Here are distance to the site's neighbours, change in volume per atom and maximum gap near the Fermi level for 14 yttrium-doped crystals that contain oxygen. The calculations used PBEsol and were carried out in VASP.

```
crystal    crystal structure                     defect  mean distance to neighbours (Å)  change in volume (%)  max. gap near the Fermi level (eV)
MgZn3O4                 P3m1  Y-doped, cell of 32 atoms                            2.116                 3.587                                 0.9
MgZnO2                  P3m1  Y-doped, cell of 36 atoms                            2.154                 2.926                                 1.3
Mg3Zn5O8                  Pm  Y-doped, cell of 32 atoms                            2.133                 3.404                                 1.5
ZrHf2SnO8               Pmmm  Y-doped, cell of 24 atoms                            2.212                 2.858                                 2.2
Sr2ZrTiO6               I4/m  Y-doped, cell of 40 atoms                            2.188                 1.892                                 2.7
La2SO2                 P-3m1  Y-doped, cell of 30 atoms                            2.280                -1.363                                 3.0
La2TaNbO8                 C2  Y-doped, cell of 24 atoms                            2.387                -2.680                                 3.7
La2O3                  P-3m1  Y-doped, cell of 30 atoms                            2.410                -1.430                                 3.8
Sr2ZrHfO6               I4/m  Y-doped, cell of 30 atoms                            2.599                -1.073                                 4.0
Zr2SiGeO8                I-4  Y-doped, cell of 24 atoms                            2.301                 2.834                                 4.1
MgO                rock salt  Y-doped, cell of 54 atoms                            2.204                 4.091                                 4.3
ZrHf3O8                 Pmm2  Y-doped, cell of 24 atoms                            2.238                 2.487                                 4.4
Sc2Si2O7                C2/m  Y-doped, cell of 33 atoms                            2.275                 1.504                                 4.5
LaB3O6                  C2/c  Y-doped, cell of 40 atoms                            2.524                -2.029                                 5.0
```

The distance to the site's neighbours ranges from 2.116 Å for Y-doped MgZn3O4 to 2.599 Å for Y-doped Sr2ZrHfO6. A larger change in volume per atom tends to go with a smaller distance to the site's neighbours. Y-doped Sr2ZrHfO6 and Y-doped La2TaNbO8 are one exception to this. The change in volume per atom of Y-doped Sr2ZrHfO6 is larger (-1.073 % against -2.680 %). Its distance to the site's neighbours is larger (2.599 Å against 2.387 Å). The tendency also fails for Y-doped ZrHf2SnO8 and Y-doped Sr2ZrTiO6. Y-doped ZrHf2SnO8 has the larger change in volume per atom of the two, with 2.858 % compared to 1.892 %. Its distance to the site's neighbours of 2.212 Å is nevertheless larger than the 2.188 Å of Y-doped Sr2ZrTiO6. The 3 crystals that contain zinc have a mean distance to the site's neighbours of 2.134 Å. The others have a mean of 2.329 Å.